Using HSE06@PBE in GPAW 26.7.0, we computed the electron affinity, ionisation energy and band gap of 12 films with (10-10) faces. The table summarizes these results. Before computing these properties, we relaxed each structure with PBEsol.

\begin{tabular}{lrrrrr}
\hline
crystal & crystal structure & film & electron affinity (eV) & ionisation energy (eV) & band gap (eV) \\
\hline
LuF3(10-10) & P-3m1 & 13.2 Å & 1.5 & 11.454 & 9.9 \\
MgTe(10-10) & P6\_3mc & 7.9 Å & 3.3 & 6.139 & 2.8 \\
SiGe(10-10) & wurtzite & 13.5 Å, H-capped & 3.3 & 4.667 & 1.3 \\
AlSb(10-10) & wurtzite & 15.1 Å & 3.6 & 5.115 & 1.5 \\
GaSb(10-10) & wurtzite & 7.5 Å & 3.7 & 4.793 & 1.1 \\
ZnS(10-10) & P6\_3mc & 7.6 Å & 3.7 & 5.855 & 2.1 \\
InP(10-10) & wurtzite & 10.8 Å & 3.8 & 5.532 & 1.7 \\
Al2GaInO6(10-10) & P-3m1 & 11.0 Å & 3.9 & 7.183 & 3.3 \\
CdS(10-10) & wurtzite & 7.1 Å & 4.0 & 6.562 & 2.5 \\
GaInS3(10-10) & R32 & 5.5 Å & 4.1 & 7.121 & 3.0 \\
Al3In3SbAs3P2(10-10) & P31m & 6.2 Å & 4.2 & 5.659 & 1.5 \\
ZnO(10-10) & wurtzite & 8.4 Å & 4.7 & 7.341 & 2.7 \\
\hline
\end{tabular}

Crystals with a higher ionisation energy tend to have a larger band gap. The trend is not strict. ZnO(10-10) and GaInS3(10-10) run against this trend. ZnO(10-10) has the higher ionisation energy (7.341 eV against 7.121 eV). Yet its band gap is smaller (2.7 eV against 3.0 eV). LuF3(10-10) has the largest band gap in the table, at 9.9 eV. GaSb(10-10) has the smallest, at 1.1 eV.